# Calculated distance to the site's neighbours, change in volume per atom and substitution energy of arsenic-doped crystals that contain tin

The table below lists the distance to the site's neighbours, change in volume per atom and substitution energy I have calculated so far for 19 arsenic-doped crystals that contain tin, using PBEsol in the unnamed code.

```
crystal     crystal structure                                                                 defect  mean distance to neighbours (Å)  change in volume (%)  substitution energy (eV)
AuSn                     Cmcm  As-doped, −1.5% biaxial strain in the (11-20) plane, cell of 32 atoms                            2.785                -0.692                     0.704
Si6Ge3Sn2C                 P1                                             As-doped, cell of 48 atoms                            2.498                 0.051                    -0.156
GeSnSeS3                   P1                                             As-doped, cell of 36 atoms                            2.527                -1.323                     1.376
Si2Ge2SnC                P3m1     As-doped, −2% biaxial strain in the (0001) plane, cell of 24 atoms                            2.368                 0.194                     0.320
SiGeSn2                  P3m1                                             As-doped, cell of 32 atoms                            2.697                 0.833                     0.056
CuAu2Sn3                P-3m1                                             As-doped, cell of 36 atoms                            2.699                -0.663                     0.577
CdCu2SnSe4              I-42m                                             As-doped, cell of 32 atoms                            2.461                -0.219                     0.965
Si9Sn                     R3m                                             As-doped, cell of 40 atoms                            2.418                -1.324                    -0.269
Ba5Sn3                 I4/mcm                                             As-doped, cell of 32 atoms                            3.555                -1.699                    -0.642
Ge3Sn                  Pmn2_1                                             As-doped, cell of 32 atoms                            2.536                -0.815                     0.255
Si2Ge7Sn                  R3m                                             As-doped, cell of 30 atoms                            2.516                 0.594                     0.557
AuSn4                    C2/c                                             As-doped, cell of 30 atoms                            2.840                -1.614                     0.349
Si3Ge6Sn                   Cm                                             As-doped, cell of 30 atoms                            2.482                 1.024                     0.501
Ag5HgSn2                   Pm                                             As-doped, cell of 32 atoms                            2.971                -0.741                     0.531
Ge15Sn                   P3m1                                             As-doped, cell of 48 atoms                            2.517                 0.295                     0.450
Sn3Te2Se                P-3m1                                             As-doped, cell of 24 atoms                            2.914                -1.008                     0.808
Si3SnC4                  P3m1   As-doped, −1.5% biaxial strain in the (0001) plane, cell of 32 atoms                            2.222                 1.947                     3.328
Cu2ZnSnSe4                I-4                                             As-doped, cell of 40 atoms                            2.544                -0.482                     1.359
Si3Ge3Sn2                P3m1                                             As-doped, cell of 32 atoms                            2.592                 0.257                    -0.056
```

In this table, the change in volume per atom and the substitution energy show no clear connection. The substitution energy ranges from -0.642 eV for As-doped Ba5Sn3 to 3.328 eV for As-doped Si3SnC4. Although As-doped GeSnSeS3 (-1.323 %) and As-doped Si9Sn (-1.324 %) are nearly equal in change in volume per atom, they differ clearly in substitution energy, with 1.376 eV and -0.269 eV respectively.

All defects I consider are neutral. Their energies refer to atoms exchanged with the pure elements.